## Density of states near the Fermi level and distance to the site's neighbours across a set of point defects in crystals that contain molybdenum

For 12 point defects in crystals that contain molybdenum, we calculated the density of states near the Fermi level and distance to the site's neighbours with r2SCAN in GPAW, and the results are listed in the table.

| crystal | crystal structure | defect | DOS within 0.4 eV of the Fermi level (states/eV per atom) | mean distance to neighbours (Å) |
|---|---|---|---|---|
| Mo3Si5C8 | P3m1 | 12.5% N | 0.395 | 1.944 |
| MoH | P4_2/mmc | 25% F | 0.458 | 2.175 |
| TaMoN2 | P-3m1 | 25% C | 0.312 | 2.203 |
| Zr2HfMoB8 | Pmmm | 25% Ta | 0.251 | 2.500 |
| W3MoSi8 | P2/m | 12.5% As | 0.198 | 2.661 |
| ReMo3 | P4/mmm | 16.7% Ta | 0.655 | 2.731 |
| Mo3Si | Pm-3n | Ge-doped, cell of 32 atoms | 0.467 | 2.753 |
| NbCo4Mo | F-43m | Ta-doped, cell of 24 atoms | 1.594 | 2.775 |
| WMo2 | CdI2 type | 25% Zr | 0.497 | 2.793 |
| NbMo | CsCl type | 25% Hf | 0.974 | 2.805 |
| GaMo2C | P6_3/mmc | 25% Sn, +1.2% biaxial strain in the (0001) plane | 0.577 | 2.998 |
| ZrMo2 | cubic Laves | 25% Hf | 0.566 | 3.176 |

- If we sort the table by distance to the site's neighbours, ZrMo2 with 25% Hf comes out on top with 3.176 Å and Mo3Si5C8 with 12.5% N at the bottom with 1.944 Å.
- You will see that density of states near the Fermi level and distance to the site's neighbours tend to rise together: where the density of states near the Fermi level is higher, the distance to the site's neighbours is mostly larger as well.
- A counterexample is Ta-doped NbCo4Mo, which has a higher density of states near the Fermi level than ZrMo2 with 25% Hf (1.594 states/eV per atom against 0.566 states/eV per atom) and still a distance to the site's neighbours that is smaller (2.775 Å against 3.176 Å).
- Mo3Si5C8 with 12.5% N and W3MoSi8 with 12.5% As likewise do not follow the tendency. With 0.395 states/eV per atom, Mo3Si5C8 with 12.5% N has the higher density of states near the Fermi level (compared with 0.198 states/eV per atom for W3MoSi8 with 12.5% As), but the distance to the site's neighbours of Mo3Si5C8 with 12.5% N is smaller, 1.944 Å as opposed to 2.661 Å.
- Take MoH with 25% F and Ge-doped Mo3Si. Their densities of states near the Fermi level are close, 0.458 states/eV per atom and 0.467 states/eV per atom, while their distances to the site's neighbours are clearly apart, 2.175 Å and 2.753 Å.